**Calculated volumes per atom for crystals that contain gallium**

For 13 crystals that contain gallium, I calculated volumes per atom with LDA in SIESTA, and the table collects them. Keep in mind that the mean atomic mass is simply worked out from the formula.

\begin{tabular}{lrrr}
\hline
crystal & structure & mean atomic mass (u) & volume per atom (Å³) \\
\hline
GaInBiSb & R3m & 128.82 & 32.633 \\
GaInTe2 & R3m & 109.94 & 31.562 \\
Ga4Bi3Sb & P-43m & 128.45 & 30.442 \\
GaIn4B3Sb8 & P3m1 & 95.97 & 26.550 \\
AlGaIn4As6 & Cm & 83.79 & 25.963 \\
AlGaIn3As5 & R3m & 81.58 & 25.674 \\
ZnGaInSe4 & I-4 & 80.83 & 24.058 \\
GaInS2 & P-6m2 & 62.17 & 22.688 \\
Li2GaAu & F-43m & 70.14 & 14.065 \\
AlGaIn4N6 & Cm & 53.34 & 13.617 \\
GaAlN2 & I-42d & 31.18 & 10.684 \\
Ga2InN3 & C2/m & 49.38 & 10.414 \\
AlGaO3 & R-3 & 28.94 & 8.939 \\
\hline
\end{tabular}

The largest volume per atom in the table belongs to GaInBiSb at 32.633 Å³, and the smallest to AlGaO3 at 8.939 Å³. In general, a higher mean atomic mass comes with a larger volume per atom in this table. Ga4Bi3Sb goes against this: its mean atomic mass is higher than that of GaInTe2 (128.45 u against 109.94 u), yet its volume per atom is smaller, 30.442 Å³ against 31.562 Å³.